The following band gap and electron affinity of 10 films with (001) faces were calculated with CP2K at the LDA level. All crystal structures are those relaxed with r2SCAN before the present runs.

| crystal | crystal structure | film | band gap (eV) | electron affinity (eV) |
|---|---|---|---|---|
| NaMgF3(001) | Pnma | 10.7 Å | 5.686 | 2.6 |
| CsAgCl2(001) | Cmcm | 8.3 Å | 2.420 | 3.2 |
| CaSe(001) | rock salt | 11.8 Å | 2.114 | 3.0 |
| Na3SbS4(001) | I-43m | 7.1 Å | 2.030 | 4.4 |
| MgInBr3(001) | Pnma | 22.7 Å | 2.005 | 4.1 |
| Na4ZnCdS4(001) | I222 | 5.4 Å | 1.931 | 3.0 |
| KNaTe(001) | Pnma | 18.5 Å | 1.738 | 2.0 |
| Cs2Se(001) | Pnma | 10.7 Å | 1.375 | 1.5 |
| Rb2CuBr2Cl2(001) | Cmce | 7.1 Å | 0.678 | 5.6 |
| SiGe(001) | C2/c | 9.6 Å, H-capped | 0.520 | 3.7 |

The electron affinity ranges from 1.5 eV for Cs2Se(001) to 5.6 eV for Rb2CuBr2Cl2(001). The table gives no sign of a systematic relation between electron affinity and band gap.